For this part of the report we calculated the minimum direct gap, electron affinity and surface energy of 9 films that contain caesium using PBE in GPAW, and the results are collected in the table.

| crystal | crystal structure | film | minimum direct gap (eV) | electron affinity (eV) | surface energy (J/m²) |
|---|---|---|---|---|---|
| Cs2SnCl6(100) | Fm-3m | 11.4 Å | 2.658 | 4.48 | 0.08 |
| CsPbBr3(100) | I4/mcm | 8.3 Å | 2.602 | 3.50 | 0.09 |
| CsGeBr3(11-20) | R3m | 8.0 Å | 2.575 | 3.22 | 0.04 |
| CsTlI2(10-10) | P-3m1 | 4.5 Å | 2.742 | 2.65 | 0.10 |
| Cs4PBr(11-20) | R-3m | 6.2 Å | 0.149 | 1.65 | 0.09 |
| Cs2O(11-20) | R-3m | 4.2 Å | 0.745 | 1.34 | 0.08 |
| Cs3ClO(010) | Pnma | 6.7 Å | 0.921 | 1.18 | 0.13 |
| CsH(110) | CsCl type | 8.2 Å | 2.498 | 0.79 | 0.15 |
| Cs2PtC2(11-20) | P-3m1 | 5.8 Å | 1.169 | 0.67 | 0.15 |

Crystals with a higher surface energy mostly have a smaller electron affinity. CsPbBr3(100) and Cs2O(11-20) depart from this pattern. The surface energy is higher for CsPbBr3(100) (0.09 J/m²) than for Cs2O(11-20) (0.08 J/m²), yet the electron affinity of CsPbBr3(100), at 3.50 eV, is larger than the 1.34 eV found for Cs2O(11-20).